Calculations with PBE+D3(BJ) in VASP 6.6.1 gave the effective electron mass and band gap listed here for 10 crystals of space group Cmcm.

| crystal | electron mass (mₑ) | band gap (eV) |
|---|---|---|
| NaPBr4 | 1.264 | 1.5 |
| WMo3S8 | 0.666 | 0.8 |
| NbAuSe2O7 | 0.651 | 0.6 |
| PbGeO3 | 0.592 | 1.6 |
| NaGaBr4 | 0.541 | 3.2 |
| GaAgBr4 | 0.455 | 2.6 |
| CuBiSCl2 | 0.430 | 0.7 |
| NaBBr4 | 0.402 | 4.2 |
| MgGe2O5 | 0.292 | 2.2 |
| AgAuS | 0.114 | 0.5 |

- The effective electron mass is largest for NaPBr4 (1.264 mₑ) and smallest for AgAuS (0.114 mₑ).
- Sorting the crystals by band gap reveals no clear pattern in the effective electron mass.
- The mean effective electron mass is 0.736 mₑ for the 3 crystals that contain sodium and 0.457 mₑ for the others.